I ran PBE0@PBE calculations in GPAW for 14 crystals that contain zinc, and the table gives the resulting band gaps. Structural relaxation was carried out separately, with LDA, prior to these calculations. Note that the mean atomic mass column comes from the chemical formula, not from the calculations.

| crystal | band gap (eV) | mean atomic mass (u) |
|---|---|---|
| MgZnO2 (R-3m) | 5.47 | 30.42 |
| CsZnBAsPO8 (P1) | 7.00 | 34.08 |
| Zn5CdHg2Te8 (Pm) | 2.17 | 116.33 |
| ZnSnO3 (R-3) | 4.16 | 46.42 |
| ZnHgS2 (P3m1) | 1.95 | 82.52 |
| Zn5CdO6 (Cm) | 2.74 | 44.61 |
| Zn2AlGa2InO8 (Pm) | 4.32 | 38.57 |
| ZnGeAs2 (I-42d) | 1.74 | 71.96 |
| ZnS (wurtzite) | 4.36 | 48.72 |
| ZnO (P4_2/mnm) | 3.41 | 40.69 |
| ZnIn2O4 (spinel) | 3.77 | 51.29 |
| ZnHgF4 (Cmmm) | 4.29 | 56.99 |
| Zn2CdTe3 (P3m1) | 2.55 | 104.33 |
| Zn2Al3GaO8 (Cm) | 5.19 | 29.24 |

ZnGeAs2 shows the smallest band gap (1.74 eV), and CsZnBAsPO8 the largest (7.00 eV). The mean atomic mass and the band gap broadly move in opposite directions. Crystals with a higher mean atomic mass mostly have a smaller band gap.

One departure from the trend: ZnHgF4 has a higher mean atomic mass than Zn5CdO6 (56.99 u versus 44.61 u), while its band gap is larger (4.29 eV versus 2.74 eV). The 3 crystals that contain cadmium have a mean band gap of 2.49 eV, against 4.15 eV for the others.